The table lists the shear modulus, band gap and maximum zone-centre phonon frequency without LO shift of 9 crystals of space group Pmmn. All values were calculated with PBE+D3(BJ) in VASP 6.6.1. PBE+D3(BJ) usually gives band gaps smaller than those measured.

| crystal | shear modulus (GPa) | band gap (eV) | max. phonon at Γ, no LO shift (cm⁻¹) |
|---|---|---|---|
| AlOF | 56 | 5.6 | 825.6 |
| AlHO2 | 52 | 5.1 | 3752.3 |
| AlClO | 34 | 5.8 | 794.3 |
| AlIO | 32 | 2.2 | 707.0 |
| ZrNCl | 31 | 1.8 | 646.0 |
| TiPBr | 30 | 0.0 | 372.1 |
| ZrBrN | 28 | 1.8 | 644.0 |
| ZrIN | 27 | 1.3 | 628.0 |
| GaSBr | 20 | 1.4 | 335.2 |

The band gap ranges from 0.0 eV for TiPBr to 5.8 eV for AlClO. Crystals with a larger band gap mostly have a higher maximum zone-centre phonon frequency without LO shift. The tendency does not hold for AlClO and AlHO2. The band gap of AlClO is larger (5.8 eV, against 5.1 eV for AlHO2). Its maximum zone-centre phonon frequency without LO shift is lower (794.3 cm⁻¹, against 3752.3 cm⁻¹).